The table below lists 8 crystals of space group P3m1 that contain germanium with their lattice parameter a and maximum zone-centre phonon frequency without LO shift, all of them calculated with Tersoff in LAMMPS 22 Jul 2025.

```
crystal  a (Å)  max. phonon at Γ, no LO shift (cm⁻¹)
Si5Ge     3.87                                 524.8
Si7Ge5    3.91                                 521.3
Si3Ge     3.88                                 517.7
Si2Ge     3.89                                 512.9
Si5Ge3    3.90                                 510.9
SiGe3     3.96                                 427.1
SiGe5     3.97                                 425.0
SiGe7     3.98                                 424.3
```

Looking across the table, a higher maximum zone-centre phonon frequency without LO shift tends to come with a smaller lattice parameter a. The tendency does not hold for every pair. Si7Ge5 has the higher maximum zone-centre phonon frequency without LO shift (521.3 cm⁻¹ against 512.9 cm⁻¹ for Si2Ge), yet its lattice parameter a of 3.91 Å is larger than that of Si2Ge, at 3.89 Å. Of all the crystals here, the maximum zone-centre phonon frequency without LO shift is highest for Si5Ge (524.8 cm⁻¹) and lowest for SiGe7 (424.3 cm⁻¹).